Below are 15 films that contain zirconium. Their surface energy and mean nearest-neighbour distance come from PET-MAD-S 1.6 calculations carried out in UPET 0.3.1.

```json
[
  {"crystal": "ZrHfO4(110)", "crystal structure": "I4_1/a", "film": "7.1 Å", "surface energy (J/m²)": 1.2, "mean nearest-neighbour distance (Å)": 2.019},
  {"crystal": "ZrTiSi2Ge2(100)", "crystal structure": "C2", "film": "6.6 Å", "surface energy (J/m²)": 1.5, "mean nearest-neighbour distance (Å)": 2.586},
  {"crystal": "ZrTiSi4(010)", "crystal structure": "Pmmn", "film": "3.6 Å", "surface energy (J/m²)": 1.6, "mean nearest-neighbour distance (Å)": 2.453},
  {"crystal": "ZrHfSi4(100)", "crystal structure": "Pmma", "film": "3.7 Å", "surface energy (J/m²)": 1.6, "mean nearest-neighbour distance (Å)": 2.474},
  {"crystal": "Zr2Al(101)", "crystal structure": "I4/mcm", "film": "4.2 Å", "surface energy (J/m²)": 1.7, "mean nearest-neighbour distance (Å)": 2.829},
  {"crystal": "ZrHf5(11-20)", "crystal structure": "P-6m2", "film": "9.5 Å", "surface energy (J/m²)": 2.1, "mean nearest-neighbour distance (Å)": 3.059},
  {"crystal": "ZrV2N3(10-10)", "crystal structure": "P-3m1", "film": "10.5 Å", "surface energy (J/m²)": 2.1, "mean nearest-neighbour distance (Å)": 1.987},
  {"crystal": "ScZr3Si4(100)", "crystal structure": "Imm2", "film": "5.7 Å", "surface energy (J/m²)": 2.3, "mean nearest-neighbour distance (Å)": 2.551},
  {"crystal": "Zr2CS(11-20)", "crystal structure": "P6_3/mmc", "film": "8.5 Å", "surface energy (J/m²)": 2.3, "mean nearest-neighbour distance (Å)": 2.340},
  {"crystal": "ZrSi(001)", "crystal structure": "Pnma", "film": "7.9 Å", "surface energy (J/m²)": 2.3, "mean nearest-neighbour distance (Å)": 2.550},
  {"crystal": "ZrHfN(010)", "crystal structure": "Cmmm", "film": "7.7 Å", "surface energy (J/m²)": 2.3, "mean nearest-neighbour distance (Å)": 2.224},
  {"crystal": "ZrOs(110)", "crystal structure": "CsCl type", "film": "13.9 Å", "surface energy (J/m²)": 2.6, "mean nearest-neighbour distance (Å)": 2.776},
  {"crystal": "ZrWC(11-20)", "crystal structure": "P3m1", "film": "7.9 Å", "surface energy (J/m²)": 2.9, "mean nearest-neighbour distance (Å)": 2.117},
  {"crystal": "ZrTa5C6(100)", "crystal structure": "C2/m", "film": "9.6 Å", "surface energy (J/m²)": 3.7, "mean nearest-neighbour distance (Å)": 2.154},
  {"crystal": "ZrHf4C5(100)", "crystal structure": "C2/m", "film": "9.4 Å", "surface energy (J/m²)": 4.1, "mean nearest-neighbour distance (Å)": 2.182}
]
```

The highest surface energy belongs to ZrHf4C5(100), at 4.1 J/m². The lowest belongs to ZrHfO4(110), at 1.2 J/m². No clear link between surface energy and mean nearest-neighbour distance can be seen in these values. The 4 crystals that contain carbon have a mean surface energy of 3.2 J/m², the others one of 1.9 J/m².